For 12 crystals of the Cu3Au type, the mean nearest-neighbour distance and density were computed at the optB86b-vdW level with VASP. The values are given in the table. Values of the mean atomic mass were taken from the formula of each crystal rather than from the calculations.

| crystal | mean nearest-neighbour distance (Å) | mean atomic mass (u) | density (g/cm³) |
|---|---|---|---|
| LuIn3 | 3.2260 | 129.86 | 9.08 |
| ScIn3 | 3.1764 | 97.35 | 7.13 |
| ScAl3 | 2.8925 | 31.48 | 3.05 |
| ScGa3 | 2.8870 | 63.53 | 6.20 |
| ScSi3 | 2.8019 | 32.30 | 3.45 |
| FePt3 | 2.7483 | 160.27 | 18.13 |
| Rh3Ru | 2.6862 | 102.45 | 12.41 |
| RhRu3 | 2.6806 | 101.53 | 12.38 |
| Cu3Pd | 2.6077 | 74.26 | 9.83 |
| Co3Pt | 2.5655 | 92.97 | 12.93 |
| Mn3Pt | 2.5558 | 89.97 | 12.66 |
| TaCo3 | 2.5516 | 89.44 | 12.64 |

The calculations placed LuIn3 at the top of the range in mean nearest-neighbour distance, with 3.2260 Å, and TaCo3 at the bottom, with 2.5516 Å. The mean nearest-neighbour distance tended to fall as the density rose. The comparison of LuIn3 with ScSi3 ran counter to this: a density of 9.08 g/cm³ against 3.45 g/cm³ came with a mean nearest-neighbour distance of 3.2260 Å against 2.8019 Å, so the mean nearest-neighbour distance of LuIn3 was larger. The mean nearest-neighbour distance did not vary monotonically down the group in the series ScAl3 2.8925 Å, ScGa3 2.8870 Å, ScIn3 3.1764 Å.